The table below lists the band gaps of 12 crystals that contain mercury, as calculated with r2SCAN in GPAW. Unlike the other columns, the mean atomic mass was not calculated but derived from the formula.

```
crystal      structure  mean atomic mass (u)  band gap (eV)
Hg4SeS3             Pm                   122           0.00
TlHg3       Cu3Au type                   202           0.00
NaHgSb          P4/nmm                   115           0.00
GaHgSe2           R-3m                   107           0.00
Hg3Se2S          I-4m2                   132           0.00
CdHg3S4          P-43m                   105           0.27
Sr2HgN2         I4/mmm                    81           0.47
Hg2PbTe2Se        Imm2                   157           0.66
ZnHgS2          Pmc2_1                    83           1.03
In2HgS4            I-4                    80           1.56
MgZn2HgS4           Pm                    60           1.70
Ca2HgC3N6         C2/m                    33           2.02
```

A larger band gap tends to go with a lower mean atomic mass in this table. An exception is found in Hg2PbTe2Se and GaHgSe2: Hg2PbTe2Se has the larger band gap of the two (0.66 eV against 0.00 eV), yet its mean atomic mass is higher than that of GaHgSe2 (157 u against 107 u). Taken together, the 4 crystals that contain selenium give a mean band gap of 0.17 eV, the remaining ones a mean of 0.88 eV.